In the table, 6 crystals of space group P-43m are given with their density, formation energy, mean nearest-neighbour distance and band gap, which were obtained from PBEsol calculations in VASP.

```
crystal   density (g/cm³)  formation energy (eV/atom)  mean nearest-neighbour distance (Å)  band gap (eV)
Cu3Hg3P4              8.1                       0.223                                2.493            0.0
Ge3P4                 4.1                       0.022                                2.356            0.0
Cd4Te3Se              5.8                      −0.414                                2.721            0.5
VCu3S4                4.1                      −0.633                                2.228            1.0
HfTi3Se8              6.3                      −0.827                                2.608            0.0
K5Na3S4               1.8                      −1.027                                3.039            2.3
```

When the crystals are compared by band gap, those with the larger values are mostly found to have a lower density. An exception is found for Cd4Te3Se and Ge3P4: the band gap of Cd4Te3Se is larger (0.5 eV against 0.0 eV), yet its density is higher (5.8 g/cm³ against 4.1 g/cm³). Among the listed crystals, the density is highest for Cu3Hg3P4, at 8.1 g/cm³, and lowest for K5Na3S4, at 1.8 g/cm³.